# Computed values of band gap and mean nearest-neighbour distance for crystals that contain carbon

Calculated values of band gap and mean nearest-neighbour distance are given below for 7 crystals that contain carbon. All were obtained with LDA+U using SIESTA 5.4.2.

<table>
<tr><th>crystal</th><th>band gap (eV)</th><th>mean nearest-neighbour distance (Å)</th></tr>
<tr><td>Ti2CO2 (I-4m2)</td><td>0.820</td><td>1.8835</td></tr>
<tr><td>Si2CO2 (I-4m2)</td><td>2.458</td><td>1.7076</td></tr>
<tr><td>CaMnC2O6 (R-3)</td><td>3.240</td><td>1.4812</td></tr>
<tr><td>CaCdC2O6 (R-3)</td><td>3.729</td><td>1.4928</td></tr>
<tr><td>CaPbC2O6 (R-3)</td><td>4.013</td><td>1.5195</td></tr>
<tr><td>CaZnC2O6 (R-3)</td><td>4.141</td><td>1.4733</td></tr>
<tr><td>CaMgC2O6 (R-3)</td><td>4.933</td><td>1.4726</td></tr>
</table>

Crystals with a larger mean nearest-neighbour distance tend to have a smaller band gap. Against this trend, the band gap of CaPbC2O6 (4.013 eV) is larger than that of CaMnC2O6 (3.240 eV), even though the mean nearest-neighbour distance of CaPbC2O6 (1.5195 Å) is larger than that of CaMnC2O6 (1.4812 Å). Some of these crystals exist only on paper, and calculations of this kind do not show whether all of them can be made.